### Crystals that contain nickel: calculated degree of spin polarisation near the Fermi level and maximum atomic spin moment

Using r2SCAN+rVV10 as implemented in VASP 6.6.1, we computed the degree of spin polarisation near the Fermi level and maximum atomic spin moment of 18 crystals that contain nickel. The table below summarizes these values. The crystal structures used here had been relaxed beforehand with a different method, PBEsol. The mean atomic mass in the table is not a calculated result, but follows directly from the chemical formula.

<table>
<tr><th>crystal</th><th>structure</th><th>mean atomic mass (u)</th><th>degree of spin polarisation (%)</th><th>max. spin moment of an atom (μB)</th></tr>
<tr><td>FeCoNi</td><td>P3m1</td><td>58</td><td>73</td><td>2.765</td></tr>
<tr><td>Fe4Ni</td><td>I4/mmm</td><td>56</td><td>61</td><td>2.911</td></tr>
<tr><td>Fe2Co2Ni3Pd</td><td>Pmm2</td><td>64</td><td>54</td><td>3.189</td></tr>
<tr><td>Co2Ni2Pt</td><td>R-3m</td><td>86</td><td>73</td><td>1.965</td></tr>
<tr><td>CoNiSb2O6</td><td>P4mm</td><td>46</td><td>16</td><td>1.227</td></tr>
<tr><td>FeNi5PdRe</td><td>P4/mmm</td><td>80</td><td>11</td><td>3.339</td></tr>
<tr><td>GdNi2Si2</td><td>I4/mmm</td><td>66</td><td>18</td><td>6.825</td></tr>
<tr><td>CoNi2Cu</td><td>R3m</td><td>60</td><td>68</td><td>1.892</td></tr>
<tr><td>LaNi5</td><td>P6/mmm</td><td>72</td><td>56</td><td>0.429</td></tr>
<tr><td>YNi5</td><td>P6/mmm</td><td>64</td><td>53</td><td>0.446</td></tr>
<tr><td>CrNi5</td><td>Cmmm</td><td>58</td><td>2</td><td>2.343</td></tr>
<tr><td>MnFeCo3Ni3</td><td>P-4m2</td><td>58</td><td>61</td><td>3.437</td></tr>
<tr><td>MnFe2Ni5Pt2</td><td>P4mm</td><td>85</td><td>63</td><td>3.645</td></tr>
<tr><td>AlNi3</td><td>Cu3Au type</td><td>51</td><td>62</td><td>0.328</td></tr>
<tr><td>CaNi5</td><td>P6/mmm</td><td>56</td><td>69</td><td>0.575</td></tr>
<tr><td>CoNi2Ru</td><td>R3m</td><td>69</td><td>15</td><td>2.039</td></tr>
<tr><td>CoNiCu</td><td>C2</td><td>60</td><td>68</td><td>1.962</td></tr>
<tr><td>Ni3Pd</td><td>Cu3Au type</td><td>71</td><td>81</td><td>0.792</td></tr>
</table>

Of all the entries, Ni3Pd reaches the highest degree of spin polarisation near the Fermi level, 81 %, whereas CrNi5 shows the lowest, 2 %. No clear connection between the maximum atomic spin moment and the degree of spin polarisation near the Fermi level emerges from these values.